This table contains 10 crystals of space group P3m1 that contain nitrogen. Their lattice parameter a, density and density of states near the Fermi level were computed with r2SCAN+rVV10 in VASP 6.6.1.

```
crystal     a (Å)  density (g/cm³)  DOS within 0.2 eV of the Fermi level (states/eV per atom)
Ga2BSbN2   2.9423              6.0                                                        0.1
Ga3InAsN3  3.4531              6.2                                                        0.1
Ta2W3CN4   2.9024             15.6                                                        0.4
AlB3P2N2   2.5798              2.7                                                        0.2
GaInAsN    3.6686              6.0                                                        0.2
ZrHf2C2N   3.2647             10.9                                                        0.2
Ga4SbN3    3.1640              6.0                                                        0.1
InB3As2N2  3.1920              5.3                                                        0.1
Hf2TiC2N   3.1882             10.7                                                        0.2
Hf2NbC2N   3.2200             11.5                                                        0.2
```

Within this set, the density gives no clear indication of the lattice parameter a.